# Calculated formation energy and volume per atom of crystals of space group Pmm2

The formation energy and volume per atom of 10 crystals of space group Pmm2 were calculated with PBE in VASP, and the results are collected in the following table. The mean atomic mass is simply obtained from the formula of each crystal, not from the calculations.

| crystal | formation energy (eV/atom) | mean atomic mass (u) | volume per atom (Å³) |
|---|---|---|---|
| ZrGeSn2O8 | -1.880 | 44.1 | 11.544 |
| WSnO5 | -1.722 | 54.6 | 13.357 |
| KScSn2O6 | -1.976 | 41.7 | 14.059 |
| Ni3Cu2AgSn2 | -0.031 | 81.1 | 14.514 |
| ZrVMo2Si4 | -0.276 | 55.8 | 15.413 |
| Co3Ag3Sn2 | 0.230 | 92.2 | 16.409 |
| Ag2PdSn | -0.174 | 110.2 | 18.215 |
| SiGe7 | 0.009 | 67.1 | 23.336 |
| GaIn7As4P4 | -0.240 | 81.1 | 27.253 |
| CsLaAl2Ge2 | -0.196 | 78.5 | 27.918 |

Of all the crystals in the table, Co3Ag3Sn2 has the highest formation energy, 0.230 eV/atom, and KScSn2O6 the lowest, -1.976 eV/atom. The formation energy and the mean atomic mass tend to rise together: where the formation energy is higher, the mean atomic mass is usually higher too.

SiGe7 and GaIn7As4P4 go against this tendency. SiGe7 has the higher formation energy (0.009 eV/atom against -0.240 eV/atom), yet its mean atomic mass is lower: 67.1 u against 81.1 u. The 3 crystals that contain oxygen have a mean formation energy of -1.859 eV/atom, while the others average -0.097 eV/atom.

We should expect the volumes from PBE to be slightly too large and the densities correspondingly slightly too low.